## Table of elastic constant C44, mean nearest-neighbour distance and density for crystals of two elements

The table lists the elastic constant C44, mean nearest-neighbour distance and density of 18 crystals of two elements, calculated with RPBE in VASP 6.6.1.

| crystal | C44 (GPa) | mean nearest-neighbour distance (Å) | density (g/cm³) |
|---|---|---|---|
| HfN (rock salt) | 113 | 2.280 | 13.482 |
| ScN (rock salt) | 160 | 2.276 | 4.152 |
| TiRu (CsCl type) | 83 | 2.684 | 8.306 |
| RuGe (CsCl type) | 42 | 2.646 | 10.111 |
| NbP (I4_1md) | 102 | 2.559 | 6.297 |
| CoSi2 (fluorite) | 84 | 2.331 | 4.901 |
| CrN (rock salt) | 109 | 2.099 | 5.926 |
| NbAs (I4_1md) | 82 | 2.651 | 7.683 |
| SnC (zinc blende) | 109 | 2.218 | 6.457 |
| MnZn (CsCl type) | 97 | 2.639 | 7.058 |
| CoSi (CsCl type) | 66 | 2.427 | 6.567 |
| RuSi (CsCl type) | 72 | 2.553 | 8.367 |
| SnTe (rock salt) | 16 | 3.238 | 6.025 |
| TiO2 (rutile) | 110 | 1.971 | 4.041 |
| ZnCu (CsCl type) | 77 | 2.603 | 7.880 |
| InP (zinc blende) | 40 | 2.605 | 4.447 |
| PbS (rock salt) | 20 | 3.031 | 7.133 |
| ScBi (rock salt) | 20 | 3.051 | 7.427 |

The highest elastic constant C44 in the table belongs to ScN (160 GPa), the lowest to SnTe (16 GPa). A higher elastic constant C44 generally goes with a smaller mean nearest-neighbour distance. The trend does not hold for MnZn against CoSi. Although MnZn has a higher elastic constant C44, 97 GPa compared with 66 GPa, its mean nearest-neighbour distance of 2.639 Å is larger than the 2.427 Å of CoSi. Dividing the table by whether the crystals contain nitrogen gives 3 crystals with a mean elastic constant C44 of 127 GPa and a remainder with a mean of 68 GPa.

Densities calculated with RPBE are usually slightly low, because the volumes come out slightly larger than measured.